Tabulated volume per atom and density of states near the Fermi level of crystals that contain molybdenum

The following table contains calculated values of the volume per atom and density of states near the Fermi level for 19 crystals that contain molybdenum. The calculations were performed in VASP with rev-vdW-DF2.

| crystal | volume per atom (Å³) | DOS within 0.2 eV of the Fermi level (states/eV per atom) |
|---|---|---|
| Ta3Mo (P2/m) | 17.3 | 1.067 |
| WMoP2Br2 (P-6m2) | 18.6 | 0.993 |
| Ti2NiMo (P4/mmm) | 14.5 | 0.923 |
| WMoSb2Cl2 (P-6m2) | 21.1 | 0.865 |
| WMoP2Cl2 (P-6m2) | 17.3 | 0.703 |
| ReMoS4 (R3m) | 17.7 | 0.676 |
| HfMoTe2Se2 (P2/m) | 24.4 | 0.666 |
| ZrMoSe4 (P2/m) | 22.0 | 0.619 |
| NbMoTe2SeS (P3m1) | 22.7 | 0.618 |
| HfMoS4 (C2/m) | 19.4 | 0.594 |
| Nb2Mo3 (C2/m) | 16.4 | 0.585 |
| ZrMoTe2SeS (P3m1) | 24.0 | 0.523 |
| ZrMoTeSe3 (P3m1) | 23.6 | 0.499 |
| Nb2Mo2As3C (P3m1) | 15.2 | 0.435 |
| MoS2 (P6_3mc) | 17.4 | 0.394 |
| MoGeSe2S2 (Cm) | 21.0 | 0.381 |
| ZrMoN2 (P-3m1) | 11.1 | 0.328 |
| MoSn2Se4S2 (P-3m1) | 23.1 | 0.234 |
| ReMoO6 (Amm2) | 12.5 | 0.194 |

The density of states near the Fermi level ranges from 0.194 states/eV per atom for ReMoO6 to 1.067 states/eV per atom for Ta3Mo. From these data, no systematic connection between volume per atom and density of states near the Fermi level can be identified. For the 3 crystals in the table that contain tungsten, the mean density of states near the Fermi level amounts to 0.854 states/eV per atom. The remaining crystals average 0.546 states/eV per atom.